# Computed effective hole mass and formation energy for a set of crystals that contain selenium

This table gives calculated effective hole mass and formation energy for 13 crystals that contain selenium. The method is PBE, and the program is VASP 6.6.1.

```
crystal,structure,hole mass (mₑ),formation energy (eV/atom)
Mg5Te3Se2,R3m,0.50,-1.0042
Na2ZnSe2,Ibam,0.53,-0.9357
Cs6ZnSe4,P6_3mc,1.73,-1.0571
Mg4TeSe3,P-43m,0.48,-1.1442
MgZn3Cd2Hg2Se8,Cm,0.13,-0.6122
Mg3Zn2CdSe6,P3m1,0.45,-0.9499
NaLiSeS,P3m1,1.33,-0.8303
BaZnSeO,Pm,0.63,-1.6359
ZnBe3Se3S,R3m,0.40,-0.7894
Mg3SnPb2Se3S3,Cm,0.29,-0.8641
MgZnSe2,P6_3mc,0.34,-0.9665
Sn2Pb4TeSeS4,Amm2,0.61,-0.4399
NaLiNb2Se6,R3,0.67,-0.7296
```

Of all entries, Sn2Pb4TeSeS4 shows the highest formation energy and BaZnSeO the lowest formation energy. Knowing the formation energy of a crystal here says little about its effective hole mass. A mean formation energy of -0.7309 eV/atom holds for the 4 crystals that contain sulfur, against -1.0039 eV/atom for the rest.